**Sheets that contain hafnium, calculated net spin moment per atom and density of states near the Fermi level**

Calculations with LDA in SIESTA were carried out for 7 sheets that contain hafnium. The table lists the resulting net spin moment per atom and density of states near the Fermi level. Before these calculations, all structures were relaxed with PBE+D3(BJ).

| crystal | form | net moment per atom (μB) | DOS within 0.2 eV of the Fermi level (states/eV per atom) |
|---|---|---|---|
| Zr2HfVSe8 | 2 layers | 0.09 | 0.429 |
| Hf2VSe2S4 | 2 layers | 0.12 | 0.489 |
| HfVSe4 | 2 layers | 0.18 | 0.509 |
| Hf2VSe6 | single layer | 0.13 | 0.535 |
| HfVS4 | single layer | 0.17 | 0.535 |
| HfVTe4 | single layer | 0.24 | 0.591 |
| ZrHfVSe6 | single layer | 0.19 | 0.690 |

Of all entries, HfVTe4 had the largest net spin moment per atom (0.24 μB) and Zr2HfVSe8 the smallest (0.09 μB). A higher density of states near the Fermi level mostly went together with a larger net spin moment per atom. Against the tendency, Hf2VSe6 shows a higher density of states near the Fermi level than HfVSe4 (0.535 states/eV per atom vs. 0.509 states/eV per atom), while its net spin moment per atom is smaller (0.13 μB vs. 0.18 μB).